This entry collects 11 films that contain yttrium. For each one, the surface energy and mean nearest-neighbour distance were calculated with MACE-MPA-0, and the runs were done in MACE.

<table>
<tr><th>crystal</th><th>crystal structure</th><th>film</th><th>surface energy (J/m²)</th><th>mean nearest-neighbour distance (Å)</th></tr>
<tr><td>YSc2N3(001)</td><td>Cmcm</td><td>11.7 Å</td><td>1.2</td><td>2.22</td></tr>
<tr><td>YCrO3(100)</td><td>Pnma</td><td>8.4 Å</td><td>1.4</td><td>2.02</td></tr>
<tr><td>YAlO3(11-20)</td><td>R-3c</td><td>10.6 Å</td><td>1.2</td><td>1.95</td></tr>
<tr><td>YAg(110)</td><td>CsCl type</td><td>12.7 Å</td><td>0.9</td><td>3.10</td></tr>
<tr><td>Y3C2I(11-20)</td><td>P-3m1</td><td>3.7 Å</td><td>0.9</td><td>2.42</td></tr>
<tr><td>YMgAg(10-10)</td><td>P-62m</td><td>6.5 Å</td><td>1.0</td><td>2.91</td></tr>
<tr><td>YAuPb(110)</td><td>half-Heusler</td><td>9.5 Å</td><td>0.9</td><td>2.91</td></tr>
<tr><td>La3YO6(010)</td><td>Cm</td><td>5.8 Å</td><td>1.1</td><td>2.27</td></tr>
<tr><td>YC2(001)</td><td>I4/mmm</td><td>9.2 Å</td><td>1.5</td><td>1.68</td></tr>
<tr><td>YNi2Si2(100)</td><td>I4/mmm</td><td>7.9 Å</td><td>1.7</td><td>2.41</td></tr>
<tr><td>YCoCuP2(100)</td><td>I-4m2</td><td>7.7 Å</td><td>1.3</td><td>2.34</td></tr>
</table>

Looking down the table, you will see that a lower surface energy mostly comes with a larger mean nearest-neighbour distance, although not in every case. The trend does not hold for YNi2Si2(100) compared with YAlO3(11-20). Although YNi2Si2(100) has the larger mean nearest-neighbour distance, 2.41 Å against 1.95 Å, its surface energy of 1.7 J/m² is higher than the 1.2 J/m² of YAlO3(11-20). A similar mean nearest-neighbour distance does not guarantee a similar surface energy. Compare Y3C2I(11-20) (2.42 Å, 0.9 J/m²) with YNi2Si2(100) (2.41 Å, 1.7 J/m²).